Calculated mean nearest-neighbour distance, density and formation energy for crystals of space group R-3m

The table lists the mean nearest-neighbour distance, density and formation energy of 10 crystals of space group R-3m, calculated with PET-MAD-S 1.6 in UPET. The mean atomic mass required no calculation. It was determined from the formula of each crystal.

<table>
<tr><th>crystal</th><th>mean nearest-neighbour distance (Å)</th><th>density (g/cm³)</th><th>mean atomic mass (u)</th><th>formation energy (eV/atom)</th></tr>
<tr><td>GaPb</td><td>3.1824</td><td>8.8</td><td>138.46</td><td>0.212</td></tr>
<tr><td>SrSnSe2</td><td>3.0710</td><td>5.1</td><td>91.07</td><td>−1.357</td></tr>
<tr><td>CsNaCl2</td><td>3.0249</td><td>3.1</td><td>56.70</td><td>−2.126</td></tr>
<tr><td>TaW</td><td>2.7795</td><td>17.4</td><td>182.39</td><td>0.385</td></tr>
<tr><td>Ag4TeS</td><td>2.6919</td><td>7.3</td><td>98.52</td><td>−0.054</td></tr>
<tr><td>Ge3N2</td><td>2.1778</td><td>6.4</td><td>49.18</td><td>0.616</td></tr>
<tr><td>Zr2Al4C5</td><td>2.0926</td><td>4.4</td><td>31.86</td><td>−0.548</td></tr>
<tr><td>AlMoN2</td><td>2.0383</td><td>6.9</td><td>37.74</td><td>−0.891</td></tr>
<tr><td>Li4NF</td><td>1.9889</td><td>1.7</td><td>10.13</td><td>−1.283</td></tr>
<tr><td>CaC2</td><td>1.7049</td><td>2.1</td><td>21.37</td><td>−0.160</td></tr>
</table>

The calculated mean nearest-neighbour distance was largest for GaPb (3.1824 Å) and smallest for CaC2 (1.7049 Å). A larger mean nearest-neighbour distance generally went together with a higher mean atomic mass. SrSnSe2 and TaW did not follow this tendency. SrSnSe2 had the larger mean nearest-neighbour distance of the two (3.0710 Å against 2.7795 Å), but its mean atomic mass of 91.07 u was lower than the 182.39 u of TaW. The comparison of CsNaCl2 with Ag4TeS gave another exception. CsNaCl2 had the larger mean nearest-neighbour distance, at 3.0249 Å against 2.6919 Å, and yet its mean atomic mass was lower, at 56.70 u against 98.52 u.